The table summarizes the elastic constant C11, formation energy and mean nearest-neighbour distance computed for 10 crystals that contain beryllium, using the PET-OMat-S method as implemented in UPET.

| crystal | structure | C11 (GPa) | formation energy (eV/atom) | mean nearest-neighbour distance (Å) |
|---|---|---|---|---|
| LiBeBi | P4/nmm | 77.69 | -0.02 | 2.7078 |
| Be4CdTe5 | I-4m2 | 94.35 | -0.36 | 2.5047 |
| MnBe3CdAu3 | R3 | 116.55 | -0.01 | 2.4670 |
| TiBeCo2 | Heusler | 320.92 | -0.44 | 2.4177 |
| Be2Cd3TeS4 | I-4m2 | 87.23 | -0.62 | 2.3744 |
| Be2GaCo4Ge | R-3m | 344.29 | -0.32 | 2.3635 |
| Be2HgTe2S | P3m1 | 56.48 | -0.28 | 2.3627 |
| Na2Be3S4 | P-6m2 | 118.58 | -0.96 | 2.2233 |
| Be3CdSe2S2 | R3m | 109.44 | -0.75 | 2.2041 |
| Be3CdSeS3 | R3m | 117.37 | -0.78 | 2.1885 |

In most cases, the formation energy is higher where the mean nearest-neighbour distance is larger. An exception is provided by TiBeCo2 and Be2HgTe2S: TiBeCo2 has the larger mean nearest-neighbour distance (2.4177 Å against 2.3627 Å), yet its formation energy is lower (-0.44 eV/atom against -0.28 eV/atom). Averaged over the 5 crystals that contain sulfur, the formation energy amounts to -0.68 eV/atom. The average over the rest of the table is -0.23 eV/atom. Among the crystals listed, MnBe3CdAu3 exhibits the highest formation energy, at -0.01 eV/atom, while Na2Be3S4 exhibits the lowest, at -0.96 eV/atom.

The synthesisability of these crystals is not addressed by calculations of this type, and a number of them are purely hypothetical.